Crystals that contain sulfur and their calculated volume per atom and density

In the table below are the volume per atom and density of 16 crystals that contain sulfur. These values were not taken from elsewhere but calculated by us with PBEsol in GPAW 26.7.0. The column for mean atomic mass is derived from the formulas alone and required no calculation.

| crystal | structure | volume per atom (Å³) | density (g/cm³) | mean atomic mass (u) |
|---|---|---|---|---|
| NbCrS2O10 | P4 | 11.3 | 3.9 | 26 |
| NbPS | Immm | 15.8 | 5.5 | 52 |
| TaNbS8 | P422 | 18.2 | 4.8 | 53 |
| Cu2GeS3 | Cm | 18.3 | 4.5 | 49 |
| MgAl2S4 | spinel | 18.7 | 2.6 | 30 |
| NaVS3 | R3c | 18.9 | 3.0 | 34 |
| Ge4Se3S | Imma | 20.8 | 5.6 | 70 |
| Ag2PbS2 | P-3m1 | 21.3 | 7.6 | 97 |
| HfSnSe2S2 | P1 | 21.4 | 6.7 | 87 |
| Mg3ZnSeS3 | Pmm2 | 22.5 | 2.9 | 39 |
| MnCdS2 | P3m1 | 22.9 | 4.2 | 58 |
| Sn4SeS3 | Pm-3m | 24.3 | 5.6 | 81 |
| ZrSnSe2S2 | Cm | 24.5 | 4.9 | 72 |
| Cd2HgS3 | Imm2 | 24.9 | 5.8 | 87 |
| SiPbS3 | R3c | 26.7 | 4.1 | 66 |
| CdHgSeS | R3m | 26.8 | 6.6 | 106 |

The highest density in the table belongs to Ag2PbS2 (7.6 g/cm³), and the lowest to MgAl2S4 (2.6 g/cm³). As the mean atomic mass becomes higher, the density generally becomes higher as well, though a few crystals may depart from this pattern.

This tendency does not hold everywhere. SiPbS3 has a higher mean atomic mass than NbPS (66 u against 52 u), yet its density of 4.1 g/cm³ is lower than the 5.5 g/cm³ of NbPS. In spite of its heavier atoms, SiPbS3 is less dense than NbPS, and this is explained by the larger volume per atom of SiPbS3: 26.7 Å³, while that of NbPS is 15.8 Å³. Because density equals mean atomic mass over volume per atom, this is sufficient to reverse the order set by the masses.